Calculated lattice parameter a, density, effective hole mass and effective electron mass of crystals with the half-Heusler structure

The following table holds calculated values. It gives the lattice parameter a, density, effective hole mass and effective electron mass for 7 crystals with the half-Heusler structure. The calculations used r2SCAN in VASP 6.6.1.

```
crystal	a (Å)	density (g/cm³)	hole mass (mₑ)	electron mass (mₑ)
BaMgGe	7.351	3.9	0.618	0.09
LaPtSb	6.836	9.5	0.069	0.03
ZrIrSb	6.331	10.6	0.339	0.42
NbTlPt	6.291	13.1	0.221	0.19
TiRhSb	6.108	7.9	0.644	0.65
ZrRhAs	6.075	8.0	0.333	0.37
TiPdGe	5.921	7.3	0.769	1.18
```

In most cases, the crystal with the larger lattice parameter a has the smaller effective electron mass. Compare BaMgGe with LaPtSb. The lattice parameter a is larger for BaMgGe (7.351 Å against 6.836 Å). The effective electron mass is larger for BaMgGe (0.09 mₑ against 0.03 mₑ). This runs against the tendency. The lattice parameter a ranges from 5.921 Å for TiPdGe to 7.351 Å for BaMgGe.